Calculated densities of states near the Fermi level for crystals of three elements

This brief covers 9 crystals of three elements. Their densities of states near the Fermi level were calculated with LAK, run in VASP. Structures come from an earlier relaxation with PBE. Mean atomic masses are taken from the formulae, not from the calculations.

```
crystal  structure  mean atomic mass (u)  DOS within 0.2 eV of the Fermi level (states/eV per atom)
Si2GeC         R3m                    35                                                       0.19
TiVSi2        Cmmm                    39                                                       0.57
Ca2CdGe       Fmmm                    66                                                       0.30
Pd2SiGe     P2_1/m                    78                                                       0.26
Lu4Sb2O     I4/mmm                   137                                                       0.39
Sr2MoO4     I4/mmm                    48                                                       0.34
SiSn2Pb       P3m1                   118                                                       0.16
Mg3PbS4      Pm-3m                    51                                                       0.01
FeCoPd2       Pmm2                    82                                                       0.60
```

Values of density of states near the Fermi level range from 0.01 states/eV per atom for Mg3PbS4 to 0.60 states/eV per atom for FeCoPd2. In this table the density of states near the Fermi level and the mean atomic mass show no clear relation.